## Calculated volume per atom and density of states near the Fermi level of crystals of space group Cm

Below are 13 crystals of space group Cm with their volume per atom and density of states near the Fermi level, each calculated with PBEsol using VASP.

```
crystal	volume per atom (Å³)	DOS within 0.2 eV of the Fermi level (states/eV per atom)
Al3In2Sb2N3	18.432	0.26
GeSn3Pb4	36.326	0.20
Ni3CuSn2Bi	16.827	0.51
Al2B3AsN4	8.989	0.08
TaWMo2As6	17.276	0.45
TaNb3As2P2	16.318	0.17
ZrCu	16.896	0.99
HfTa2NbC4	11.240	0.30
AlIn2BSbAs3	24.284	0.11
ZrHf2TiN4	11.002	0.36
Ti2MoSi5Ge	13.978	0.41
Ta3Nb2P5	15.523	0.16
CdAg2PbTeS3	26.491	0.25
```

The density of states near the Fermi level and the volume per atom do not show any clear connection across these crystals. Taking only the 3 crystals that contain nitrogen, the mean volume per atom is 12.808 Å³. The remaining crystals average 19.516 Å³. The volume per atom is largest for GeSn3Pb4, with 36.326 Å³, and smallest for Al2B3AsN4, with 8.989 Å³.